# Computed values for films with (100) faces: electron affinity, minimum direct gap and ionisation energy

The table below lists the electron affinity, minimum direct gap and ionisation energy of 8 films with (100) faces, all calculated with PBEsol+D3(BJ) in GPAW. The crystal structures had been relaxed beforehand with another method, r2SCAN.

| crystal | crystal structure | film | electron affinity (eV) | minimum direct gap (eV) | ionisation energy (eV) |
|---|---|---|---|---|---|
| Al3As2P(100) | I-4m2 | 4.0 Å | 3.6 | 2.2 | 5.63 |
| Ga5As4P(100) | Imm2 | 7.9 Å | 3.9 | 1.1 | 5.01 |
| Ga3Sb2As(100) | I-4m2 | 8.5 Å | 4.0 | 0.5 | 4.50 |
| Ga5As3P2(100) | Imm2 | 5.9 Å | 4.9 | 0.6 | 5.22 |
| Ga2AsN(100) | Pmn2_1 | 5.4 Å | 4.3 | 1.2 | 5.24 |
| GeO2(100) | rutile | 4.4 Å | 5.7 | 2.8 | 8.45 |
| SnSiO4(100) | P-42_1m | 9.1 Å | 5.3 | 2.0 | 7.35 |
| CsBaI3(100) | Pnma | 9.1 Å | 2.3 | 3.7 | 5.98 |

The largest minimum direct gap in the table belongs to CsBaI3(100) (3.7 eV), the smallest to Ga3Sb2As(100) (0.5 eV). A larger minimum direct gap mostly goes together with a higher ionisation energy in this table, although some crystals depart from this.

Compare Al3As2P(100) with SnSiO4(100). The minimum direct gap is 2.2 eV for Al3As2P(100) and 2.0 eV for SnSiO4(100), so that of Al3As2P(100) is larger. Even so, the ionisation energy of Al3As2P(100), 5.63 eV, is lower than that of SnSiO4(100), 7.35 eV. If we separate the 4 crystals that contain gallium from the rest, the mean minimum direct gap is 0.8 eV in the first group and 2.7 eV in the second.